What follows are the calculated band gap, volume per atom and density of 10 crystals that contain oxygen. The method was LDA, and the program was GPAW 26.7.0. The mean atomic mass comes from the formula alone, not from the calculations.

| crystal | band gap (eV) | volume per atom (Å³) | mean atomic mass (u) | density (g/cm³) |
|---|---|---|---|---|
| LaAlO3 (P-6m2) | 1.6 | 16.1 | 43 | 4.4 |
| MgZnO2 (Pmn2_1) | 1.9 | 11.3 | 30 | 4.5 |
| ZrSnO4 (P-3m1) | 2.5 | 13.2 | 46 | 5.7 |
| TiSnO4 (Cmmm) | 1.8 | 10.9 | 38 | 5.8 |
| GeSnO2 (P4mm) | 0.4 | 14.6 | 56 | 6.3 |
| Hg4TeO7 (F-43m) | 0.0 | 16.6 | 87 | 8.7 |
| Ru2Bi2O7 (Fd-3m) | 0.0 | 11.8 | 67 | 9.3 |
| FeCoPb2O6 (Fm-3m) | 0.0 | 10.6 | 63 | 9.8 |
| RuSnPb2O6 (P4/mmm) | 0.0 | 12.3 | 73 | 9.8 |
| TaO (rock salt) | 0.0 | 10.6 | 98 | 15.4 |

Crystals with a higher mean atomic mass tend to have a smaller band gap. The tendency does not hold for ZrSnO4 and TiSnO4. Of the two, ZrSnO4 has the higher mean atomic mass, at 46 u compared with 38 u. But its band gap of 2.5 eV is larger than the 1.8 eV of TiSnO4.

LDA usually gives volumes slightly smaller than measured ones. Its densities therefore come out slightly too high.